Exercise: refractive index, bulk modulus and elastic constant C44 for crystals that contain lithium

The table lists the refractive index, bulk modulus and elastic constant C44 of 6 crystals that contain lithium. All values were calculated with PBE in the unnamed code.

| crystal | structure | long-wavelength refractive index | bulk modulus (GPa) | C44 (GPa) |
|---|---|---|---|---|
| LiAlO2 | R-3m | 1.761 | 141 | 57.65 |
| Li2SnF6 | P-31m | 1.499 | 55 | 37.75 |
| Li2TiF6 | P4_2/mnm | 1.557 | 48 | 24.45 |
| Li2CdGeSe4 | I-42m | 2.515 | 33 | 16.43 |
| Li3SI | R3 | 2.039 | 26 | 15.39 |
| LiYTe2 | R3m | 2.310 | 18 | 2.12 |

LiAlO2 has the highest elastic constant C44 in the table, 57.65 GPa. The lowest elastic constant C44 belongs to LiYTe2, with 2.12 GPa. Rank the crystals by elastic constant C44, then by bulk modulus. The two rankings agree exactly.